Calculated longitudinal speed of sound and minimum optical phonon frequency of crystals of space group C2/m

Using UPET at the PET-MAD-S 1.6 level, the longitudinal speed of sound and minimum optical phonon frequency were computed for 11 crystals of space group C2/m, and the table below reports them. The mean atomic mass is taken from the chemical formula and does not depend on the calculations.

```
crystal     mean atomic mass (u)  longitudinal speed of sound (km/s)  min. optical phonon at Γ (cm⁻¹)
Tl2BiSbTe4                   156                                 2.5                            34.61
Pb5Te4Se                     163                                 2.9                            28.12
Sn8Se5S3                      90                                 3.9                           -81.41
AlGaSe3                       67                                 4.7                           -50.17
Cd2P2O7                       36                                 6.1                            69.95
Zr2HfN3                       67                                 6.5                           102.43
WMo5N6                        62                                 7.1                            98.48
YScInN3                       48                                 7.2                           106.08
ScBP2                         29                                 7.7                           169.95
Zr5C2N3                       52                                 7.8                           168.27
TiNbN2                        42                                 8.1                           122.30
```

In general, a higher longitudinal speed of sound goes along with a higher minimum optical phonon frequency in these crystals, with some exceptions. The tendency does not hold for Sn8Se5S3 and Tl2BiSbTe4. Here the crystal with the higher longitudinal speed of sound is Sn8Se5S3 (3.9 km/s against 2.5 km/s), but the minimum optical phonon frequency of Sn8Se5S3 (-81.41 cm⁻¹) is lower than that of Tl2BiSbTe4 (34.61 cm⁻¹). Averaged over the 3 crystals that contain selenium, the longitudinal speed of sound is 3.8 km/s. For the rest of the table the mean is 6.6 km/s. The highest longitudinal speed of sound in this set belongs to TiNbN2 (8.1 km/s), and the lowest longitudinal speed of sound belongs to Tl2BiSbTe4 (2.5 km/s). The workflow reports imaginary phonon frequencies as negative numbers, so any negative entry in the table indicates that the structure is unstable in this form.